### Table of effective hole mass, band gap and effective electron mass for single layers

Calculated values of effective hole mass, band gap and effective electron mass for 19 single layers follow. Method: GLLB-SC. Program: GPAW 26.7.0. Structures had been relaxed with r2SCAN+D3(BJ) before these calculations.

```json
[
  {"crystal": "ScHO2", "hole mass (mₑ)": 0.8, "band gap (eV)": 7.8, "electron mass (mₑ)": 1.568},
  {"crystal": "InSe", "hole mass (mₑ)": 4.3, "band gap (eV)": 2.8, "electron mass (mₑ)": 0.205},
  {"crystal": "SnSeS", "hole mass (mₑ)": 0.5, "band gap (eV)": 1.9, "electron mass (mₑ)": 0.356},
  {"crystal": "HfS2", "hole mass (mₑ)": 0.3, "band gap (eV)": 2.5, "electron mass (mₑ)": 0.464},
  {"crystal": "SnO2", "hole mass (mₑ)": 4.1, "band gap (eV)": 5.5, "electron mass (mₑ)": 0.399},
  {"crystal": "MgCl2", "hole mass (mₑ)": 1.1, "band gap (eV)": 10.5, "electron mass (mₑ)": 0.418},
  {"crystal": "MgI2", "hole mass (mₑ)": 0.6, "band gap (eV)": 6.2, "electron mass (mₑ)": 0.388},
  {"crystal": "WMoTe2S2", "hole mass (mₑ)": 0.5, "band gap (eV)": 1.8, "electron mass (mₑ)": 0.474},
  {"crystal": "PbI2", "hole mass (mₑ)": 1.3, "band gap (eV)": 4.3, "electron mass (mₑ)": 0.296},
  {"crystal": "W2MoSeS5", "hole mass (mₑ)": 0.5, "band gap (eV)": 2.3, "electron mass (mₑ)": 0.368},
  {"crystal": "CaH2O2", "hole mass (mₑ)": 1.7, "band gap (eV)": 9.3, "electron mass (mₑ)": 0.705},
  {"crystal": "ZrHfTiS6", "hole mass (mₑ)": 0.3, "band gap (eV)": 1.7, "electron mass (mₑ)": 0.595},
  {"crystal": "MoTeSe", "hole mass (mₑ)": 0.7, "band gap (eV)": 1.8, "electron mass (mₑ)": 0.511},
  {"crystal": "ZrSn2S6", "hole mass (mₑ)": 0.5, "band gap (eV)": 2.2, "electron mass (mₑ)": 0.742},
  {"crystal": "AlSe", "hole mass (mₑ)": 0.8, "band gap (eV)": 3.0, "electron mass (mₑ)": 0.366},
  {"crystal": "GaTe", "hole mass (mₑ)": 0.4, "band gap (eV)": 2.3, "electron mass (mₑ)": 0.316},
  {"crystal": "Bi3SbTe6", "hole mass (mₑ)": 0.6, "band gap (eV)": 1.6, "electron mass (mₑ)": 0.112},
  {"crystal": "HfPtSe2S2", "hole mass (mₑ)": 0.4, "band gap (eV)": 1.1, "electron mass (mₑ)": 0.403},
  {"crystal": "Hf2TiS6", "hole mass (mₑ)": 0.3, "band gap (eV)": 1.4, "electron mass (mₑ)": 0.605}
]
```

- Crystals with a larger effective hole mass mostly have a larger band gap.
- The tendency fails for Bi3SbTe6 compared with HfS2: effective hole mass 0.6 mₑ against 0.3 mₑ, yet band gap 1.6 eV against 2.5 eV, so its band gap is smaller despite its larger effective hole mass.
- Crystals that contain oxygen (3 in the table) average 7.5 eV in band gap, the remaining ones 3.0 eV.